## Results for point defects in crystals that contain germanium: density of states near the Fermi level, distance to the site's neighbours and change in volume per atom

For 7 point defects in crystals that contain germanium, the density of states near the Fermi level, distance to the site's neighbours and change in volume per atom were computed at the r2SCAN level in VASP and are listed here.

| crystal | crystal structure | defect | DOS within 0.4 eV of the Fermi level (states/eV per atom) | mean distance to neighbours (Å) | change in volume (%) |
|---|---|---|---|---|---|
| TiNbGe4 | F222 | 25% Ta | 0.35 | 2.800 | 0.0 |
| BaTiGe | P4/nmm | 25% In, −1.6% biaxial strain in the (001) plane | 1.11 | 2.755 | 1.5 |
| GeSn | zinc blende | 25% In | 0.30 | 2.638 | 0.0 |
| CaPd2Ge2 | I4/mmm | As-doped, cell of 25 atoms | 0.49 | 2.542 | 0.0 |
| LaCu2Ge2 | I4/mmm | 25% Al | 0.33 | 2.478 | 0.8 |
| Si3Ge7C6 | Cm | 16.7% P | 0.17 | 2.421 | 7.5 |
| Si5Ge2C3 | I-4m2 | 10% In | 0.13 | 2.237 | 3.0 |

TiNbGe4 with 25% Ta came out with the largest distance to the site's neighbours, 2.800 Å, while Si5Ge2C3 with 10% In had the smallest distance to the site's neighbours, 2.237 Å. On the whole, the distance to the site's neighbours tended to be larger where the density of states near the Fermi level was higher. An exception to this was found in BaTiGe with 25% In compared with TiNbGe4 with 25% Ta: 1.11 states/eV per atom against 0.35 states/eV per atom for the density of states near the Fermi level, which is higher for BaTiGe with 25% In, but 2.755 Å against 2.800 Å for the distance to the site's neighbours, which is smaller for BaTiGe with 25% In.